### Table of calculated effective electron mass, effective hole mass and layer spacing: sheets that contain selenium

This memo collects calculated effective electron mass, effective hole mass and layer spacing for 12 sheets that contain selenium. The calculations were run with PBE+D3(BJ) in GPAW.

\begin{tabular}{lrrrr}
\hline
crystal & form & electron mass (mₑ) & hole mass (mₑ) & layer spacing (Å) \\
\hline
In3Se2S & 2 layers & 0.173 & 6.328 & 8.25 \\
Ga3In3Te2Se4 & 2 layers & 0.144 & 4.435 & 8.27 \\
WMoSe4 & 4 layers & 0.729 & 0.860 & 6.40 \\
Bi2TeSe2 & 3 layers & 0.092 & 0.529 & 9.68 \\
Sn2SeS3 & 2 layers & 0.365 & 0.455 & 5.89 \\
Bi2Se3 & 2 layers & 0.104 & 0.422 & 9.53 \\
Sn4TeSe4S3 & 2 layers & 0.325 & 0.397 & 6.04 \\
Sb2TeSeS & 2 layers & 0.120 & 0.357 & 9.52 \\
InSbTe2Se & 2 layers & 0.287 & 0.291 & 9.64 \\
HfSeS & 5 layers & 0.394 & 0.211 & 5.93 \\
ZrHf3Se3S5 & 2 layers & 0.353 & 0.203 & 5.93 \\
ZrHf3Se7S & 2 layers & 0.330 & 0.185 & 6.07 \\
\hline
\end{tabular}

In most cases, a larger effective electron mass goes together with a smaller layer spacing. Comparing WMoSe4 with ZrHf3Se3S5 shows an exception. The effective electron mass of WMoSe4 is larger (0.729 mₑ against 0.353 mₑ), while its layer spacing is larger (6.40 Å against 5.93 Å).

In the comparison of InSbTe2Se with Ga3In3Te2Se4, the tendency is broken as well. The effective electron mass is 0.287 mₑ for InSbTe2Se and 0.144 mₑ for Ga3In3Te2Se4, so InSbTe2Se has the larger effective electron mass. The layer spacing of InSbTe2Se is still larger, with 9.64 Å against 8.27 Å. Of the crystals in the table, WMoSe4 has the largest effective electron mass, at 0.729 mₑ, and Bi2TeSe2 has the smallest, at 0.092 mₑ.